## Density and phonon-limited resistivity at 300 K of crystals of space group Cmmm

The table holds calculated density and phonon-limited resistivity at 300 K for 14 crystals of space group Cmmm. The method was PBEsol, and the program was the unnamed code.

| crystal | density (g/cm³) | resistivity from phonons at 300 K (μΩ cm) |
|---|---|---|
| CuAu3 | 17.189 | 3.33 |
| Al3Ag | 4.813 | 5.63 |
| Al7Cu | 3.392 | 5.74 |
| Cu3Rh | 10.142 | 7.97 |
| AlMo | 6.836 | 8.30 |
| TiW3 | 15.884 | 9.21 |
| Hf4C3O | 13.166 | 14.05 |
| ZrHf3C4 | 11.342 | 14.76 |
| Zr3TiN4 | 6.989 | 15.98 |
| ZrTa3C4 | 12.511 | 17.53 |
| Nb3Pd | 9.592 | 17.86 |
| HfTi3N4 | 7.950 | 18.60 |
| ZrHf2N | 11.162 | 21.78 |
| HfTiC | 9.169 | 24.66 |

Compare the density with the phonon-limited resistivity at 300 K. No clear pattern appears. Of all the crystals, HfTiC has the highest phonon-limited resistivity at 300 K. It is 24.66 μΩ cm. At the other end stands CuAu3, with 3.33 μΩ cm. 3 crystals in the table contain copper. Their mean phonon-limited resistivity at 300 K is 5.68 μΩ cm. The other crystals have a mean phonon-limited resistivity at 300 K of 15.31 μΩ cm.